The table below gives the formation energy and mean nearest-neighbour distance of 8 crystals of space group P4/mmm. I calculated all values with PBEsol in GPAW.

| crystal | formation energy (eV/atom) | mean nearest-neighbour distance (Å) |
|---|---|---|
| Ti2CoPt | -0.584 | 2.6225 |
| SrZnF4 | -2.955 | 2.2754 |
| Al6Co5Rh | -0.677 | 2.4657 |
| Cu2AgPt | -0.054 | 2.6045 |
| Mg2PbPBr3 | -0.905 | 2.8302 |
| CsAgF2 | -1.549 | 2.7132 |
| ZnSiAs2 | 0.335 | 2.8102 |
| ZnCu | -0.105 | 2.5502 |

The mean nearest-neighbour distance does not follow the formation energy in any evident way here. Among these crystals, the mean nearest-neighbour distance reaches its maximum of 2.8302 Å for Mg2PbPBr3 and its minimum of 2.2754 Å for SrZnF4.